The table lists the work function and density of states near the Fermi level of 14 films that contain ruthenium. All values were calculated with PBEsol in SIESTA 5.4.2. The geometry of each crystal was relaxed beforehand, using r2SCAN.

```json
[
  {"crystal": "RuO3(11-20)", "crystal structure": "P6_322", "film": "4.7 Å", "work function (eV)": 6.30, "DOS within 0.2 eV of the Fermi level (states/eV per atom)": 0.67},
  {"crystal": "RuWO4(100)", "crystal structure": "Cmmm", "film": "6.8 Å", "work function (eV)": 5.54, "DOS within 0.2 eV of the Fermi level (states/eV per atom)": 0.73},
  {"crystal": "PtRu5(010)", "crystal structure": "Pmmn", "film": "12.9 Å", "work function (eV)": 5.08, "DOS within 0.2 eV of the Fermi level (states/eV per atom)": 1.25},
  {"crystal": "RhRu(001)", "crystal structure": "C2/m", "film": "12.3 Å", "work function (eV)": 4.96, "DOS within 0.2 eV of the Fermi level (states/eV per atom)": 1.37},
  {"crystal": "BaRu2O6(11-20)", "crystal structure": "P-31m", "film": "10.6 Å", "work function (eV)": 4.83, "DOS within 0.2 eV of the Fermi level (states/eV per atom)": 0.54},
  {"crystal": "PtRu(11-20)", "crystal structure": "WC type", "film": "5.5 Å", "work function (eV)": 4.81, "DOS within 0.2 eV of the Fermi level (states/eV per atom)": 1.67},
  {"crystal": "Al5Co4Ru(110)", "crystal structure": "P4/mmm", "film": "8.1 Å", "work function (eV)": 4.78, "DOS within 0.2 eV of the Fermi level (states/eV per atom)": 0.86},
  {"crystal": "Al3Ru4Mo(100)", "crystal structure": "I4/mmm", "film": "10.6 Å", "work function (eV)": 4.78, "DOS within 0.2 eV of the Fermi level (states/eV per atom)": 0.70},
  {"crystal": "Rh2Ru5(100)", "crystal structure": "C2/m", "film": "13.2 Å", "work function (eV)": 4.63, "DOS within 0.2 eV of the Fermi level (states/eV per atom)": 1.23},
  {"crystal": "RuWN(100)", "crystal structure": "P4/nmm", "film": "4.2 Å", "work function (eV)": 4.48, "DOS within 0.2 eV of the Fermi level (states/eV per atom)": 0.66},
  {"crystal": "TiAlCoRu(110)", "crystal structure": "F-43m", "film": "8.3 Å", "work function (eV)": 4.34, "DOS within 0.2 eV of the Fermi level (states/eV per atom)": 0.56},
  {"crystal": "Ru2Si(100)", "crystal structure": "Pnma", "film": "5.2 Å", "work function (eV)": 4.25, "DOS within 0.2 eV of the Fermi level (states/eV per atom)": 1.07},
  {"crystal": "BaRu2As2(101)", "crystal structure": "I4/mmm", "film": "11.8 Å", "work function (eV)": 3.90, "DOS within 0.2 eV of the Fermi level (states/eV per atom)": 0.65},
  {"crystal": "Ru2Mo(110)", "crystal structure": "C2/m", "film": "7.8 Å", "work function (eV)": 3.89, "DOS within 0.2 eV of the Fermi level (states/eV per atom)": 1.02}
]
```

No clear link between the work function and the density of states near the Fermi level can be seen here. If only the 3 crystals that contain oxygen are counted, the mean density of states near the Fermi level is 0.65 states/eV per atom. The other crystals give a mean of 1.00 states/eV per atom. For BaRu2O6(11-20) and PtRu(11-20), the work function is nearly the same, 4.83 eV against 4.81 eV. The density of states near the Fermi level differs clearly, 0.54 states/eV per atom against 1.67 states/eV per atom.